Calculations with LDA (VWN) in FLEUR MaX-R8.1 give the Fermi velocity and density of states near the Fermi level of the 10 crystals with the Heusler structure collected in the table. The crystal structures had been relaxed beforehand with another method, PBEsol. Note the difference in kind: the mean atomic mass comes from the formula, not from the calculations.

```
crystal  mean atomic mass (u)  mean Fermi velocity (×10⁵ m/s)  DOS within 0.2 eV of the Fermi level (states/eV per atom)
LiIn2Pt                107.92                            10.9                                                       0.25
LiGa2Rh                 62.32                             8.1                                                       0.39
CaCdPd2                 91.33                             6.9                                                       0.44
HfNi2Sb                104.41                             6.4                                                       0.35
ScGaPd2                 81.88                             6.2                                                       0.49
ZrNi2Sb                 82.59                             6.0                                                       0.37
Ni2PdSn                 85.63                             5.7                                                       0.59
TiNi2Sb                 71.75                             3.9                                                       0.56
NiRuGe2                 76.26                             3.7                                                       0.90
Sc2ZnAl                 45.57                             3.3                                                       0.63
```

Of all the crystals listed, NiRuGe2 has the highest density of states near the Fermi level (0.90 states/eV per atom) and LiIn2Pt the lowest (0.25 states/eV per atom). On the whole, the density of states near the Fermi level is lower where the Fermi velocity is higher, though the tendency is not without exceptions. Compare LiGa2Rh with HfNi2Sb. The Fermi velocity of LiGa2Rh is 8.1 ×10⁵ m/s, that of HfNi2Sb 6.4 ×10⁵ m/s, and yet the density of states near the Fermi level of LiGa2Rh (0.39 states/eV per atom) is higher than that of HfNi2Sb (0.35 states/eV per atom). Along TiNi2Sb 0.56 states/eV per atom, ZrNi2Sb 0.37 states/eV per atom, HfNi2Sb 0.35 states/eV per atom, where one element moves down its group while the rest stay the same, the density of states near the Fermi level decreases step by step.